### Results for crystals of three elements: longitudinal speed of sound, band gap and elastic constant C12

Here are 6 crystals of three elements with their longitudinal speed of sound, band gap and elastic constant C12, calculated with LDA using CP2K. Only the mean atomic mass is not a result of the calculations, since it follows from the formula.

| crystal | structure | longitudinal speed of sound (km/s) | band gap (eV) | mean atomic mass (u) | C12 (GPa) |
|---|---|---|---|---|---|
| Sc3AlN4 | Pm-3m | 10.3 | 0.191 | 27 | 122 |
| Zn4SeS3 | P-43m | 5.3 | 1.761 | 55 | 68 |
| Al3SbAs2 | P3m1 | 5.4 | 0.823 | 59 | 40 |
| Sc3PbB | Pm-3m | 5.5 | 0.000 | 71 | 29 |
| GeSnTe2 | P4/mmm | 4.0 | 0.000 | 112 | 59 |
| KHgSb | P6_3/mmc | 2.8 | 0.000 | 120 | 38 |

- Looking at longitudinal speed of sound, Sc3AlN4 comes out highest at 10.3 km/s and KHgSb lowest at 2.8 km/s.
- Crystals with a higher mean atomic mass mostly have a lower longitudinal speed of sound, though not in every case.
- Sc3PbB doesn't follow this. Its mean atomic mass is higher than that of Zn4SeS3 (71 u against 55 u), yet its longitudinal speed of sound, 5.5 km/s, is higher than the 5.3 km/s of Zn4SeS3.